Computed minimum optical phonon frequency, formation energy and density for crystals of space group I4/mmm

The table that follows gathers 11 crystals of space group I4/mmm together with their minimum optical phonon frequency, formation energy and density. The values are not measured but calculated, with PBEsol as implemented in the unnamed plane-wave code.

| crystal | min. optical phonon at Γ (cm⁻¹) | formation energy (eV/atom) | density (g/cm³) |
|---|---|---|---|
| Li2BC2 | 228.7 | 0.7778 | 1.706 |
| V7Mn | 154.5 | -0.0912 | 6.833 |
| NiCu2Pt | 144.9 | -0.0550 | 13.082 |
| Nb8Ru | 117.5 | -0.1184 | 9.188 |
| LaScSi | 77.4 | -0.6364 | 4.824 |
| CsCr2P2 | 62.8 | -0.3791 | 4.458 |
| KNi2Se2 | 50.8 | -0.5337 | 5.440 |
| HgSn2Te2Se | -26.3 | -0.2199 | 7.546 |
| Hf8Cr | -46.3 | 0.1746 | 13.477 |
| SiPb2O4 | -48.4 | -1.7245 | 9.430 |
| Sc2Pb3O5F2 | -106.3 | -2.4192 | 7.762 |

Of the crystals in the table, Li2BC2 has the highest minimum optical phonon frequency, 228.7 cm⁻¹, and Sc2Pb3O5F2 the lowest, -106.3 cm⁻¹. By and large, minimum optical phonon frequency and formation energy move in the same direction in this table. A counterexample: LaScSi (minimum optical phonon frequency 77.4 cm⁻¹, formation energy -0.6364 eV/atom) and Hf8Cr (minimum optical phonon frequency -46.3 cm⁻¹, formation energy 0.1746 eV/atom). The minimum optical phonon frequency of LaScSi is higher, yet its formation energy is lower.

A negative frequency in the table below is my shorthand for an imaginary one, and its presence tells us that this form of the structure is unstable.